## Crystals of space group Pm-3m that contain carbon: shear modulus, mean nearest-neighbour distance and elastic constant C44

The table below lists the shear modulus, mean nearest-neighbour distance and elastic constant C44 of 6 crystals of space group Pm-3m that contain carbon, all calculated with LDA in GPAW.

```
crystal  shear modulus (GPa)  mean nearest-neighbour distance (Å)  C44 (GPa)
HfAg3C                  26.1                                2.300         29
Ti3InC                 102.3                                2.252         89
Ta3InC                  20.9                                2.312         18
Sc3InC                  92.2                                2.409         87
ScAg3C                  38.7                                2.301         28
YAg3C                   27.6                                2.347         26
```

There is a general tendency for the elastic constant C44 to be higher where the shear modulus is higher, with some exceptions. One pair that goes against the trend is ScAg3C and HfAg3C. The shear modulus is 38.7 GPa for ScAg3C and 26.1 GPa for HfAg3C, while the elastic constant C44 is 28 GPa and 29 GPa, so the elastic constant C44 of ScAg3C is lower despite its higher shear modulus. Ti3InC has the highest elastic constant C44 in the table at 89 GPa, while Ta3InC has the lowest at 18 GPa.